**Calculated minimum direct gaps of crystals of four elements**

Runs with LDA in SIESTA give the minimum direct gaps of 17 crystals of four elements shown below. The geometries are those relaxed beforehand with r2SCAN+rVV10. The atomic mass column needs no calculation. Each value derives from the formula.

| crystal | minimum direct gap (eV) | mean atomic mass (u) |
|---|---|---|
| Sc6Sn3Te11Se (Cm) | 0.721 | 100 |
| MgHfGe2O5 (P3m1) | 1.093 | 48 |
| GeSb2Te3Se (Pm) | 0.345 | 111 |
| AlB5P2N4 (P3m1) | 0.439 | 17 |
| MgZnSn2O4 (P4mm) | 1.498 | 49 |
| NbSn2BiO6 (R3) | 2.351 | 64 |
| ZnCdSn2O4 (P4mm) | 1.233 | 60 |
| Sb2As4Te8S (C2/m) | 0.306 | 106 |
| ScGe2SbTe5 (P3m1) | 0.449 | 106 |
| Mg2ZnSn3O6 (Pm) | 1.457 | 47 |
| Ge2BiSbTe5 (R3m) | 0.351 | 124 |
| MgZrGe2O5 (P3m1) | 1.112 | 38 |
| ZrHf2Se5S (P3m1) | 1.076 | 97 |
| Ca2GeSnF8 (P4mm) | 3.722 | 35 |
| Bi4Sb2Te8S (C2/m) | 0.207 | 142 |
| Sr2GeSnF8 (P4mm) | 3.650 | 43 |
| AgPbBrO (P4/nmm) | 0.198 | 103 |

The minimum direct gap ranges from 0.198 eV for AgPbBrO to 3.722 eV for Ca2GeSnF8. A larger minimum direct gap mostly comes with a lower mean atomic mass.

Not every pair follows the rule. The minimum direct gap of NbSn2BiO6 is larger than that of AlB5P2N4, 2.351 eV against 0.439 eV, yet its mean atomic mass, 64 u, is higher than that of AlB5P2N4, 17 u. Crystals that contain tin (7 in the table) average 2.090 eV in minimum direct gap, against 0.558 eV for the others.